# Results for crystals of space group I-4m2 that contain phosphorus: elastic constant C12, maximum zone-centre phonon frequency without LO shift, elastic constant C44 and effective hole mass

For each of 13 crystals of space group I-4m2 that contain phosphorus, the table gives the elastic constant C12, maximum zone-centre phonon frequency without LO shift, elastic constant C44 and effective hole mass as calculated with PBE in VASP.

| crystal | C12 (GPa) | max. phonon at Γ, no LO shift (cm⁻¹) | C44 (GPa) | hole mass (mₑ) |
|---|---|---|---|---|
| Al4GaP5 | 30.91 | 466.76 | 61.34 | 0.3 |
| Ga3As2P | 20.64 | 335.68 | 54.95 | 0.1 |
| Ga2TlP3 | 22.36 | 335.99 | 50.03 | 0.1 |
| AlB2PN2 | 28.99 | 925.39 | 191.76 | 0.4 |
| AlGa2As2P | 22.42 | 376.98 | 54.47 | 0.2 |
| AlGa2P3 | 26.76 | 434.73 | 62.72 | 0.2 |
| Al2TlP3 | 28.80 | 411.34 | 48.92 | 0.2 |
| Al3As2P | 27.62 | 416.05 | 53.95 | 0.3 |
| AlIn2As2P | 23.68 | 345.37 | 41.26 | 0.1 |
| Al3AsP2 | 30.06 | 430.16 | 57.14 | 0.3 |
| AlGa4P5 | 26.00 | 444.78 | 63.70 | 0.2 |
| AlIn2P3 | 28.04 | 397.14 | 46.29 | 0.2 |
| Ga2In3P5 | 25.05 | 343.49 | 47.67 | 0.1 |

Where the effective hole mass is larger, the maximum zone-centre phonon frequency without LO shift is mostly higher too. The tendency does not hold for Al3As2P and AlGa4P5. With 0.3 mₑ against 0.2 mₑ, Al3As2P has the larger effective hole mass, but its maximum zone-centre phonon frequency without LO shift, 416.05 cm⁻¹, is lower than that of AlGa4P5, 444.78 cm⁻¹. The maximum zone-centre phonon frequency without LO shift is highest for AlB2PN2 (925.39 cm⁻¹) and lowest for Ga3As2P (335.68 cm⁻¹).